# Table of density of states near the Fermi level and maximum shift of a host atom for point defects in crystals that contain germanium

Here we list 9 point defects in crystals that contain germanium together with their density of states near the Fermi level and maximum shift of a host atom. The values are results of r2SCAN calculations that we run in the unnamed plane-wave code.

| crystal | crystal structure | defect | DOS within 0.4 eV of the Fermi level (states/eV per atom) | max. shift of a host atom (Å) |
|---|---|---|---|---|
| VWSi2Ge2 | Amm2 | Si-on-W antisite, cell of 36 atoms | 0.3 | 0.1 |
| Ta2W3Si5Ge5 | Cm | Si vacancy (next to 1 Ge, 4 Si, 4 Ta and 1 W), cell of 44 atoms | 0.3 | 0.1 |
| Ti5Ge3 | P6_3/mcm | N interstitial, cell of 33 atoms | 0.6 | 0.1 |
| Sc3GeN2 | P6_3/mmc | N interstitial, cell of 37 atoms | 0.2 | 0.2 |
| LaCu2Ge2 | I4/mmm | La-on-Cu antisite, cell of 25 atoms | 0.3 | 0.3 |
| PdPtSiGe | Pmc2_1 | Pt interstitial, cell of 33 atoms | 0.3 | 0.4 |
| Si9GeC4 | Cm | C vacancy (site 1 of 4), cell of 41 atoms | 0.1 | 0.6 |
| Ge3C | P2/m | C interstitial, cell of 33 atoms | 0.2 | 1.6 |
| Ge3Sn | P3m1 | Ge vacancy (next to 4 Ge), cell of 35 atoms | 0.2 | 2.2 |

As a rule, where the maximum shift of a host atom is larger, the density of states near the Fermi level is lower. One departure is seen for the Pt interstitial in PdPtSiGe, whose maximum shift of a host atom of 0.4 Å is larger than the 0.2 Å of the N interstitial in Sc3GeN2, while its density of states near the Fermi level of 0.3 states/eV per atom is higher than the 0.2 states/eV per atom of the N interstitial in Sc3GeN2.